# Calculated Young's modulus, Fermi velocity and density of states near the Fermi level of crystals of two elements

The following table gathers 8 crystals of two elements, together with their Young's modulus, Fermi velocity and density of states near the Fermi level as calculated at the PBE level in SIESTA 5.4.2.

| crystal | Young's modulus (GPa) | mean Fermi velocity (×10⁵ m/s) | DOS within 0.2 eV of the Fermi level (states/eV per atom) |
|---|---|---|---|
| CdAg (CsCl type) | 84.5 | 14.7 | 0.25 |
| In2Au (antifluorite) | 45.5 | 11.9 | 0.35 |
| ZrP (rock salt) | 203.0 | 7.7 | 0.47 |
| MoC (rock salt) | 414.2 | 5.7 | 0.65 |
| Ru3Mo (Cu3Au type) | 409.0 | 4.8 | 0.96 |
| CuS (wurtzite) | 41.0 | 4.1 | 0.82 |
| WAs (I4_1md) | 211.3 | 3.9 | 0.67 |
| PdPt (P4/mmm) | 149.2 | 3.1 | 1.93 |

For this set of crystals, the density of states near the Fermi level neither rises nor falls in any recognisable way with the Young's modulus.